Below are 6 crystals of space group P6/mmm with their lattice parameter c, density of states near the Fermi level and mean nearest-neighbour distance, as calculated in VASP with MS1.

```
crystal,c (Å),DOS within 0.2 eV of the Fermi level (states/eV per atom),mean nearest-neighbour distance (Å)
CoPb,4.31,0.50,2.66
SrGa2Ag3,4.26,0.46,2.81
CoSn,4.17,0.40,2.58
CoSb,4.02,0.49,2.56
SrGa2Au3,4.00,0.41,2.76
SrGa2Pt3,3.95,0.26,2.67
```

We see no clear connection between the mean nearest-neighbour distance and the density of states near the Fermi level here. The mean nearest-neighbour distance ranges from 2.56 Å for CoSb up to 2.81 Å for SrGa2Ag3.